Here you find 11 films that contain zinc with their electron affinity and minimum direct gap, each calculated with PBEsol in VASP 6.6.1.

```
crystal             crystal structure                    film  electron affinity (eV)  minimum direct gap (eV)
Mg5Zn2O7(001)                    C2/m                  13.2 Å                    2.51                     2.66
MgZnCdO3(010)                      Cm                   6.6 Å                    4.28                     1.52
Zn2Cd2Te3Se(11-20)                  –  9 Å, Se at the surface                    3.95                     1.44
SrZn2P2(11-20)                  P-3m1                   6.1 Å                    3.12                     0.78
Zn2SO(010)                         Cm                  10.4 Å                    4.22                     1.94
ZnHgSe2(11-20)                   P3m1                   4.1 Å                    3.82                     1.99
ZnCdO2(11-20)                     R3m                   5.0 Å                    4.63                     1.07
ZnCd3HgTe5(010)                    Cm                   6.8 Å                    3.80                     1.36
ZnF2(110)                      rutile                  13.3 Å                    5.24                     2.96
CdZnS2(110)                     I-42d                   4.0 Å                    3.66                     2.40
ZnGeP2(110)                     I-42d                   3.8 Å                    4.43                     1.37
```

The electron affinity ranges from 2.51 eV for Mg5Zn2O7(001) up to 5.24 eV for ZnF2(110). If you sort by minimum direct gap, the electron affinities come out with no clear pattern.